Listed below are the density and volume per atom of 9 crystals of space group P-42_1m that contain oxygen, as calculated with rigid-ion Morse in LAMMPS 22 Jul 2025. Unlike the other columns, the mean atomic mass was not calculated but taken from the formula.

```json
[
  {"crystal": "Ba2MgGe2O7", "density (g/cm³)": 4.6, "mean atomic mass (u)": 46, "volume per atom (Å³)": 16.9},
  {"crystal": "GeSnO4", "density (g/cm³)": 6.6, "mean atomic mass (u)": 43, "volume per atom (Å³)": 10.6},
  {"crystal": "Ba2CoSi2O7", "density (g/cm³)": 4.4, "mean atomic mass (u)": 42, "volume per atom (Å³)": 15.7},
  {"crystal": "TiSnO4", "density (g/cm³)": 5.7, "mean atomic mass (u)": 38, "volume per atom (Å³)": 11.2},
  {"crystal": "SrCaZrTiO6", "density (g/cm³)": 4.7, "mean atomic mass (u)": 36, "volume per atom (Å³)": 12.7},
  {"crystal": "ZrTiO4", "density (g/cm³)": 4.8, "mean atomic mass (u)": 34, "volume per atom (Å³)": 11.6},
  {"crystal": "TiGeO4", "density (g/cm³)": 5.1, "mean atomic mass (u)": 31, "volume per atom (Å³)": 9.9},
  {"crystal": "ZrSiO4", "density (g/cm³)": 4.8, "mean atomic mass (u)": 31, "volume per atom (Å³)": 10.5},
  {"crystal": "SiGeO4", "density (g/cm³)": 5.1, "mean atomic mass (u)": 27, "volume per atom (Å³)": 8.9}
]
```

Sorting by density brings out a trend: the volume per atom is mostly smaller where the density is higher, even if not in every case. For GeSnO4 and SiGeO4 the tendency is reversed: density 6.6 g/cm³ against 5.1 g/cm³, volume per atom 10.6 Å³ against 8.9 Å³, so GeSnO4 has the higher density but the larger volume per atom. GeSnO4 is the denser of the two even though its volume per atom is larger. The reason is that its atoms are heavier on average, with a mean atomic mass of 43 u against 27 u for SiGeO4.